The following table gives calculated mean nearest-neighbour distance and band gap for 14 crystals of four elements. The calculations used PBE+U and were carried out in VASP.

| crystal | structure | mean nearest-neighbour distance (Å) | band gap (eV) |
|---|---|---|---|
| CaCuTeO | Pmmm | 2.40 | 0.000 |
| Sr2TiTaO6 | P4/mmm | 2.16 | 0.000 |
| Ca2TiTaO6 | P4/mmm | 2.12 | 0.000 |
| Ga2InCuO4 | P-6m2 | 2.00 | 0.000 |
| CaMoPb2O6 | Fm-3m | 2.17 | 1.944 |
| GaCuSeS | Cc | 2.35 | 0.844 |
| InCuSeS | Cc | 2.41 | 0.319 |
| NaLaZr2O6 | P4/mmm | 2.23 | 3.156 |
| CaCuSO | Pmmm | 2.27 | 0.000 |
| NaMn2InS4 | I-42m | 2.51 | 2.288 |
| Mg2SiGeO6 | R3 | 1.87 | 4.298 |
| MgZn5Te3Se3 | P3m1 | 2.54 | 0.824 |
| Sc2InCuO4 | P-6m2 | 2.04 | 0.000 |
| V2MnCoSb2 | R3m | 2.48 | 0.490 |

The band gap and the mean nearest-neighbour distance of these crystals do not follow each other in any clear way. The mean band gap is 0.194 eV among the 6 crystals that contain copper and 1.625 eV among those that do not.